I ran PBEsol calculations in the unnamed code for 6 crystals that contain nitrogen. The table gives their maximum zone-centre phonon frequency without LO shift, band gap and minimum optical phonon frequency. Mean atomic mass needs no calculation here. The formula alone gives it.

```
crystal,structure,"max. phonon at Γ, no LO shift (cm⁻¹)",mean atomic mass (u),band gap (eV),min. optical phonon at Γ (cm⁻¹)
LaZrNO2,Pmma,883.20,55.23,1.3,-238
HfSiGeN4,Cm,943.46,47.89,0.3,45
Ga2SbAsN2,P3m1,560.22,60.69,0.0,71
TaMoN,R3m,629.52,96.97,0.0,110
BeCN2,I-42d,1084.36,12.26,3.7,605
Ga2InN3,C222,645.81,49.38,0.7,121
```

Crystals with a higher maximum zone-centre phonon frequency without LO shift mostly have a larger band gap as well. It is a tendency, not a strict rule. Against this, HfSiGeN4 has a higher maximum zone-centre phonon frequency without LO shift than LaZrNO2 (943.46 cm⁻¹ against 883.20 cm⁻¹). Its band gap, 0.3 eV, is smaller than that of LaZrNO2, 1.3 eV. A phonon frequency below zero in the table is really an imaginary frequency. That means the structure would not stay in this form. One limit applies to the whole list. The calculations do not show whether the crystals can be made, and some are only on paper.